## Calculated mean nearest-neighbour distance and formation energy of crystals of space group P4/mmm that contain antimony

Calculations with PBEsol in VASP 6.6.1 gave the mean nearest-neighbour distance and formation energy listed here for 20 crystals of space group P4/mmm that contain antimony.

```
crystal,mean nearest-neighbour distance (Å),formation energy (eV/atom)
ScPb2SbO6,2.1591,-1.910
Ba2InSbO6,2.1848,-2.218
FePd6Sb,2.7183,-0.239
Ba6SbPN2,2.9251,-0.720
Sr6SbPN2,2.7395,-0.924
BaSrBi5Sb,3.4937,-0.496
In2SbN,2.7409,0.775
Ca6SbPN2,2.5552,-1.138
InPb2SbO6,2.1546,-1.335
AuSb3,2.7640,0.083
RbKSb2O6,2.1701,-1.571
AlPb2SbO6,2.0874,-1.750
GaInSb2,2.9257,0.046
La4BiSbO4,2.6013,-2.763
BaPd2Sb2,2.8677,-0.703
Mg6SbPN2,2.2820,-0.740
YMg2SbC,2.4425,-0.437
Sr2CaSbN,2.7028,-1.044
InAu2Sb,3.0048,0.015
SrHfBiSb5,3.2132,-0.234
```

A higher formation energy tended to go with a larger mean nearest-neighbour distance. A counterexample was In2SbN compared with BaSrBi5Sb. Its formation energy of 0.775 eV/atom exceeded the −0.496 eV/atom of BaSrBi5Sb, but its mean nearest-neighbour distance of 2.7409 Å was smaller than the 3.4937 Å of BaSrBi5Sb. Of all entries, the formation energy was highest for In2SbN (0.775 eV/atom) and lowest for La4BiSbO4 (−2.763 eV/atom).